Each of the 9 crystals with the antifluorite structure below is given with its elastic constant C11 and lattice parameter a. These were calculated with PET-OMAD-S in UPET.

```
crystal	C11 (GPa)	a (Å)
In2Sn	30.0	7.107
Na2Te	30.9	7.253
K2Pt	31.5	7.480
Zn2Pb	45.6	6.490
Ca2Pb	47.6	7.527
Na2S	50.8	6.507
In2Pd	108.3	6.359
Al2Au	133.2	6.005
Ir2P	574.0	5.536
```

Ir2P has the highest elastic constant C11 in the table, 574.0 GPa. In2Sn has the lowest elastic constant C11, 30.0 GPa. Where the elastic constant C11 is higher, the lattice parameter a is mostly smaller. Not every pair fits. For Ca2Pb the elastic constant C11 is 47.6 GPa, for In2Sn it is 30.0 GPa, so Ca2Pb has the higher elastic constant C11. Its lattice parameter a, 7.527 Å, is still larger than that of In2Sn, 7.107 Å.